Crystals that contain iodine: band gap, maximum zone-centre phonon frequency without LO shift and mean nearest-neighbour distance from calculations

The table below lists 7 crystals that contain iodine with their band gap, maximum zone-centre phonon frequency without LO shift and mean nearest-neighbour distance. All of these values come from optB88-vdW calculations run in SIESTA 5.4.2.

| crystal | structure | band gap (eV) | max. phonon at Γ, no LO shift (cm⁻¹) | mean nearest-neighbour distance (Å) |
|---|---|---|---|---|
| Cd2AsI | R3m | 0.000 | 210 | 2.69 |
| Mg4PI5 | P-62m | 1.225 | 386 | 2.70 |
| MgHgI4 | P-4m2 | 1.827 | 309 | 2.82 |
| PbI2 | R-3m | 2.263 | 126 | 3.28 |
| MgI2 | CdI2 type | 3.401 | 266 | 2.96 |
| BaI2 | R-3m | 3.704 | 114 | 3.47 |
| BaIF | P4/nmm | 4.246 | 251 | 3.01 |

As a rough pattern, crystals with a larger band gap also tend to have a larger mean nearest-neighbour distance, though not every pair follows it. MgI2 and PbI2 go against the trend. MgI2 has the larger band gap of the two (3.401 eV versus 2.263 eV), but its mean nearest-neighbour distance of 2.96 Å is smaller than the 3.28 Å we get for PbI2. If you scan the band gap column, the top value belongs to BaIF with 4.246 eV and the bottom value to Cd2AsI with 0.000 eV.